Crystals of space group Cm: calculated band gap, formation energy, volume per atom and effective electron mass

Here we give the band gap, formation energy, volume per atom and effective electron mass for 12 crystals of space group Cm. These are calculated values, obtained with r2SCAN+rVV10 in the unnamed plane-wave code.

```
crystal      band gap (eV)  formation energy (eV/atom)  volume per atom (Å³)  electron mass (mₑ)
AgCNO                  2.6                      -0.275                 13.67                0.93
W2Te3S                 0.8                      -0.277                 23.97                0.50
CuCNO                  2.5                      -0.302                 12.49                1.35
GeSnPb6Se8             0.3                      -0.407                 30.53                0.24
In6TeSe3S2             1.0                      -0.643                 29.65                0.13
ZnBe3TeSe2S            2.1                      -0.811                 18.92                0.32
Al3B4N7                3.4                      -1.050                 10.74                0.46
LaTa2AlS8              1.1                      -1.351                 23.42                0.80
Y2TiSiO7               4.9                      -3.595                 13.75                2.97
Y2ZrSiO7               5.1                      -3.622                 14.45                0.51
Y2HfSiO7               5.1                      -3.642                 14.36                0.49
La3YO6                 4.3                      -3.759                 15.53                1.23
```

The formation energy ranges from -3.759 eV/atom for La3YO6 to -0.275 eV/atom for AgCNO. On the whole, the higher the formation energy, the smaller the band gap. AgCNO goes against the trend when set beside In6TeSe3S2. Its formation energy is higher, -0.275 eV/atom against -0.643 eV/atom, while its band gap is larger, 2.6 eV against 1.0 eV. Down the group, the formation energy falls at each step: Y2TiSiO7 -3.595 eV/atom, Y2ZrSiO7 -3.622 eV/atom, Y2HfSiO7 -3.642 eV/atom. Among the crystals that contain yttrium, 4 in number, the mean formation energy is -3.655 eV/atom, against -0.639 eV/atom among the others.

Calculations of this kind do not show whether all of these crystals can be made, and some of them exist only on paper.